# Calculated volume per atom and density for crystals that contain arsenic

The volume per atom and density of 10 crystals that contain arsenic were calculated with TPSS in VASP and are gathered in the table that follows. The mean atomic mass needs no calculation of this kind, since it is fixed by the formula of each crystal.

| crystal | structure | volume per atom (Å³) | mean atomic mass (u) | density (g/cm³) |
|---|---|---|---|---|
| Al4As3P | Pm | 22.57 | 45 | 3.344 |
| Mg6Sb3As | R-3m | 27.92 | 59 | 3.485 |
| Al2GaAs2P | P3m1 | 22.36 | 51 | 3.769 |
| GaInAsP | P3m1 | 24.78 | 73 | 4.866 |
| Ga2In4As3P3 | Cm | 25.76 | 76 | 4.923 |
| In2AsP | P-4m2 | 27.75 | 84 | 5.020 |
| GaInAs2 | R3m | 26.26 | 84 | 5.286 |
| In3AsPN | Cm | 23.34 | 77 | 5.505 |
| BaAgAs | P6_3/mmc | 27.76 | 107 | 6.383 |
| AlIn2Sb2As | F222 | 24.63 | 96 | 6.463 |

As a rule, though with exceptions, a crystal whose density is higher also has a higher mean atomic mass. Among the crystals that break the pattern are In3AsPN and In2AsP, where a higher density for In3AsPN (5.505 g/cm³ against 5.020 g/cm³) goes with a lower mean atomic mass (77 u against 84 u).

Since density is mean atomic mass over volume per atom, the larger volume per atom of In2AsP, 27.75 Å³ compared with 23.34 Å³ in In3AsPN, outweighs its heavier atoms and makes it the less dense crystal. No crystal here exceeds AlIn2Sb2As in density, and none falls below Al4As3P, whose value of 3.344 g/cm³ compares with 6.463 g/cm³ for AlIn2Sb2As.